Listed here are 11 crystals of space group Cm with their volume per atom, effective electron mass and band gap, calculated with r2SCAN in VASP 6.6.1.

```
crystal	volume per atom (Å³)	electron mass (mₑ)	band gap (eV)
Sc2HfGeO7	13.52	1.747	5.0
La4SeS3O4	19.86	0.558	1.5
Al2GaInSbAsP2	24.30	0.181	0.3
Cd5HgSeS5	26.14	0.121	1.1
Mg3Zn4Cd2Se9	25.13	0.142	1.9
ScAl4Ga3N8	11.27	0.276	3.6
Y3AlN4	15.73	0.330	2.2
SiGe4SnC6	12.34	0.319	1.5
SnPb2Te2Se	32.63	0.174	0.7
YScC3N6	11.87	0.927	2.4
Cd4TeS3	27.70	0.133	0.8
```

Where the band gap is larger, the volume per atom is usually smaller. An exception is Sc2HfGeO7. Its band gap is larger than that of YScC3N6 (5.0 eV against 2.4 eV), but its volume per atom is larger: 13.52 Å³ against 11.87 Å³.